## Computed values for crystals that contain nitrogen: Fermi velocity and volume per atom

Below are the Fermi velocity and volume per atom of 10 crystals that contain nitrogen. None of these numbers comes from experiment. They were all calculated in SIESTA at the vdW-DF level.

| crystal | structure | mean Fermi velocity (×10⁵ m/s) | volume per atom (Å³) |
|---|---|---|---|
| NbCrCN | R3m | 4.42 | 10.46 |
| TiNbCN | R3m | 5.77 | 10.86 |
| TaN | NiAs type | 3.66 | 11.09 |
| HfTiN2 | P4/mmm | 6.86 | 11.15 |
| NbMoCN | R3m | 4.76 | 11.30 |
| NbWCN | R3m | 5.70 | 11.31 |
| HfN | rock salt | 10.50 | 12.11 |
| WN | wurtzite | 3.77 | 12.23 |
| ZrN | rock salt | 9.79 | 12.53 |
| ZrNbN2 | P3m1 | 2.77 | 14.78 |

Which crystal has the highest Fermi velocity? It is HfN, at 10.50 ×10⁵ m/s. The lowest belongs to ZrNbN2, at 2.77 ×10⁵ m/s. In this table, knowing the volume per atom of a crystal tells you little about its Fermi velocity. The two are not clearly linked. Look at one pair: TaN and HfTiN2. The volume per atom hardly differs (11.09 Å³, 11.15 Å³). The Fermi velocity differs a good deal (3.66 ×10⁵ m/s, 6.86 ×10⁵ m/s). Now group the crystals. Take the 5 that contain niobium. Their Fermi velocity averages 4.68 ×10⁵ m/s. For the rest, the average is 6.92 ×10⁵ m/s.